# Elastic constant C13, elastic constant C33, lattice parameter a and elastic constant C11 of crystals of space group R3 that contain oxygen

The elastic constant C13, elastic constant C33, lattice parameter a and elastic constant C11 given here for 9 crystals of space group R3 that contain oxygen are results of PBEsol calculations run in the unnamed code.

```json
[
  {"crystal": "ScAl2GaO6", "C13 (GPa)": 123, "C33 (GPa)": 344, "a (Å)": 4.9821, "C11 (GPa)": 389},
  {"crystal": "Mg2HfSiO6", "C13 (GPa)": 74, "C33 (GPa)": 230, "a (Å)": 5.0583, "C11 (GPa)": 348},
  {"crystal": "ScAlGaInO6", "C13 (GPa)": 121, "C33 (GPa)": 303, "a (Å)": 5.1221, "C11 (GPa)": 345},
  {"crystal": "HfTiZn2O6", "C13 (GPa)": 136, "C33 (GPa)": 274, "a (Å)": 5.1725, "C11 (GPa)": 325},
  {"crystal": "MgZnGeSnO6", "C13 (GPa)": 80, "C33 (GPa)": 225, "a (Å)": 5.1499, "C11 (GPa)": 309},
  {"crystal": "TiIn3O6", "C13 (GPa)": 107, "C33 (GPa)": 169, "a (Å)": 5.4560, "C11 (GPa)": 269},
  {"crystal": "NaHf2BiO6", "C13 (GPa)": 71, "C33 (GPa)": 176, "a (Å)": 5.6825, "C11 (GPa)": 236},
  {"crystal": "NaLiTa2O6", "C13 (GPa)": 25, "C33 (GPa)": 97, "a (Å)": 5.2783, "C11 (GPa)": 221},
  {"crystal": "Li7SbO6", "C13 (GPa)": 59, "C33 (GPa)": 168, "a (Å)": 5.5530, "C11 (GPa)": 159}
]
```

Of all entries, NaHf2BiO6 has the largest lattice parameter a (5.6825 Å) and ScAl2GaO6 the smallest lattice parameter a (4.9821 Å). As a tendency, the lattice parameter a and the elastic constant C11 move in opposite directions. An exception appears when HfTiZn2O6 is compared with MgZnGeSnO6. With a lattice parameter a of 5.1725 Å against 5.1499 Å, HfTiZn2O6 has the larger lattice parameter a, while its elastic constant C11 (325 GPa) is higher than that of MgZnGeSnO6 (309 GPa).

Calculations of this kind do not show whether all of these crystals can be made. Some of them exist only on paper.